We calculate the band gaps of 10 crystals that contain sodium with HSE06 in the unnamed plane-wave code, and the table below gives the results. The mean atomic mass does not come from the calculations: it follows from the formula.

| crystal | structure | mean atomic mass (u) | band gap (eV) |
|---|---|---|---|
| Na2Te | antifluorite | 57.86 | 2.9 |
| NaI | CsCl type | 74.95 | 3.2 |
| NaCaI3 | cubic perovskite | 88.75 | 3.3 |
| Na2O | antifluorite | 20.66 | 3.4 |
| NaH | P6_3/mmc | 12.00 | 4.3 |
| NaH | NiAs type | 12.00 | 4.5 |
| NaI | rock salt | 74.95 | 4.7 |
| NaI | zinc blende | 74.95 | 4.8 |
| NaBr | rock salt | 51.45 | 5.3 |
| NaCl | zinc blende | 29.22 | 6.2 |

No clear tendency connects mean atomic mass and band gap in the table.